Substitution energy and change in volume per atom of aluminium-doped crystals that contain germanium

11 aluminium-doped crystals that contain germanium were calculated with MACE-MPA-0 in MACE. The table gives their substitution energy and change in volume per atom.

```
crystal   crystal structure                      defect  substitution energy (eV)  change in volume (%)
SiGeO4             P2_12_12  Al-doped, cell of 24 atoms                    −2.619                −0.526
NiGe                   Pnma  Al-doped, cell of 32 atoms                    −0.406                −0.359
SiGe2C                 P3m1  Al-doped, cell of 32 atoms                    −0.135                 0.166
Mn3Ge              P6_3/mmc  Al-doped, cell of 24 atoms                    −0.038                 0.261
MoSiGe                 I4mm  Al-doped, cell of 27 atoms                     0.020                 0.561
Ti8Si7Ge               Pmmm  Al-doped, cell of 32 atoms                     0.158                −0.147
Ge                 P6_3/mmc  Al-doped, cell of 32 atoms                     0.171                 0.192
Si3Ge2                  R3m  Al-doped, cell of 40 atoms                     0.182                 0.605
SiGe2                  Imma  Al-doped, cell of 30 atoms                     0.194                 0.353
Si3Ge                  P3m1  Al-doped, cell of 36 atoms                     0.369                 0.827
Si7Ge                 P-43m  Al-doped, cell of 32 atoms                     0.386                 0.981
```

- Al-doped Si7Ge has the largest change in volume per atom in the table, 0.981 %, and Al-doped SiGeO4 the smallest, −0.526 %.
- Where the change in volume per atom is larger, the substitution energy is usually higher too.
- Counterexample: Al-doped Mn3Ge, change in volume per atom 0.261 %, substitution energy −0.038 eV, against Al-doped Ti8Si7Ge, change in volume per atom −0.147 %, substitution energy 0.158 eV. The change in volume per atom is larger for Al-doped Mn3Ge, the substitution energy lower.

Defect energies are for neutral defects, with atoms exchanged with the pure elements.